## The formation energy and volume per atom of crystals of three elements

The table lists the calculated formation energy and volume per atom of 13 crystals of three elements, obtained at the PBE level with SIESTA 5.4.2.

<table>
<tr><th>crystal</th><th>structure</th><th>formation energy (eV/atom)</th><th>volume per atom (Å³)</th></tr>
<tr><td>Al2NiCu</td><td>Heusler</td><td>-0.46</td><td>12.60</td></tr>
<tr><td>LuZrHf2</td><td>Pmm2</td><td>0.03</td><td>23.82</td></tr>
<tr><td>Cs3KCl4</td><td>Pm-3m</td><td>-2.22</td><td>41.32</td></tr>
<tr><td>GaB3As4</td><td>P-43m</td><td>0.07</td><td>16.60</td></tr>
<tr><td>BaPtSn</td><td>P-6m2</td><td>-0.77</td><td>30.37</td></tr>
<tr><td>MgHg3O4</td><td>P3m1</td><td>-0.91</td><td>16.67</td></tr>
<tr><td>LiAl2Rh</td><td>Heusler</td><td>-0.70</td><td>13.89</td></tr>
<tr><td>Fe2CoCu</td><td>Cmmm</td><td>0.08</td><td>11.65</td></tr>
<tr><td>PbSnS2</td><td>R-3m</td><td>-0.57</td><td>26.54</td></tr>
<tr><td>ScGaN2</td><td>P3m1</td><td>-1.19</td><td>13.32</td></tr>
<tr><td>Sc3AlN4</td><td>P2_1/m</td><td>-1.91</td><td>10.81</td></tr>
<tr><td>Ag3BiSe3</td><td>R3c</td><td>-0.15</td><td>25.21</td></tr>
<tr><td>In3AsP2</td><td>P3m1</td><td>-0.23</td><td>27.78</td></tr>
</table>

The highest formation energy belonged to Fe2CoCu (0.08 eV/atom), the lowest to Cs3KCl4 (-2.22 eV/atom). The volumes per atom did not follow the formation energies in any evident way.